Below, 13 magnesium-doped crystals are compared by their density of states near the Fermi level and change in volume per atom. Every entry is a calculated result, obtained with PBEsol in GPAW 26.7.0.

```
crystal    crystal structure                      defect  DOS within 0.4 eV of the Fermi level (states/eV per atom)  change in volume (%)
Si2Ge3C                 P3m1  Mg-doped, cell of 24 atoms                                                        0.2                -3.728
Na5Li3                 Im-3m  Mg-doped, cell of 32 atoms                                                        0.5                -1.575
SiGe2C                  P3m1  Mg-doped, cell of 36 atoms                                                        0.2                -0.645
ScFe2            cubic Laves  Mg-doped, cell of 24 atoms                                                        0.9                -0.524
ScIr2            cubic Laves  Mg-doped, cell of 24 atoms                                                        0.8                -0.084
Li3Au                  Fm-3m  Mg-doped, cell of 32 atoms                                                        0.3                 0.398
Al                       hcp  Mg-doped, cell of 48 atoms                                                        0.4                 0.587
LiGa2Pt              Heusler  Mg-doped, cell of 32 atoms                                                        0.2                 0.751
Ga3Sb2As                P3m1  Mg-doped, cell of 24 atoms                                                        0.1                 0.791
Al6Ag                    R-3  Mg-doped, cell of 28 atoms                                                        0.4                 0.824
ZrTiC2                  R-3m  Mg-doped, cell of 28 atoms                                                        0.3                 1.177
Li5AlAgSn                R3m  Mg-doped, cell of 32 atoms                                                        0.3                 1.787
MnCuAs                P4/nmm  Mg-doped, cell of 24 atoms                                                        0.5                 3.184
```

The change in volume per atom ranges from -3.728 % for Mg-doped Si2Ge3C to 3.184 % for Mg-doped MnCuAs. There is no discernible relation between the change in volume per atom and the density of states near the Fermi level in these data. Among the 3 entries that contain carbon, the mean change in volume per atom is -1.065 %. Among the other entries, it is 0.614 %.